Listed are 19 crystals that contain indium and their net spin moments per atom. The calculations used PBEsol and were carried out in VASP. The structures were relaxed with a different method, PBE, before these calculations. Unlike the other columns, the mean atomic mass needs no calculation. The formula fixes it.

```
crystal                net moment per atom (μB)  mean atomic mass (u)
Mn2In8CuAg (P422)                         0.005                 100.0
Mn2ZnIn8Cu (P422)                         0.010                  96.4
Mn2In8NiCu (P422)                         0.012                  95.9
Mn2In8CuAu (P422)                         0.022                 107.4
AlInCuO4 (R3m)                            0.141                  38.5
TiInF4 (P-43m)                            0.167                  39.8
TiIn (WC type)                            0.225                  81.3
ZrInFeAu (P4mm)                           0.314                 114.7
Ca4Mn2In2O11 (P4/mmm)                     0.316                  35.6
In4Co3Ni3AgPd (Pm)                        0.350                  85.5
Sc3InFe2S8 (R-3m)                         0.571                  44.1
ScInFeS4 (Imma)                           0.571                  49.1
ScIn3Fe2S8 (R-3m)                         0.571                  54.1
In2FeS4 (spinel)                          0.571                  59.1
In4Co6AgPd (Pmm2)                         0.633                  85.6
Mn2In2N3Cl3 (P-6m2)                       0.686                  48.8
ZrMnInAu (P4mm)                           0.724                 114.5
Cr4InCuS8 (F-43m)                         0.855                  45.9
Mn3In2Co6Sb (P-3m1)                       1.197                  72.5
```

- The net spin moment per atom ranges from 0.005 μB for Mn2In8CuAg to 1.197 μB for Mn3In2Co6Sb.
- Sorted by net spin moment per atom, the crystals show no orderly pattern in their mean atomic masses.
- Compare ZrInFeAu and Ca4Mn2In2O11. Their net spin moments per atom nearly match at 0.314 μB and 0.316 μB, while their mean atomic masses are 114.7 u and 35.6 u.
- Crystals that contain cobalt, 3 in all, average 0.727 μB in net spin moment per atom, against 0.360 μB for the rest.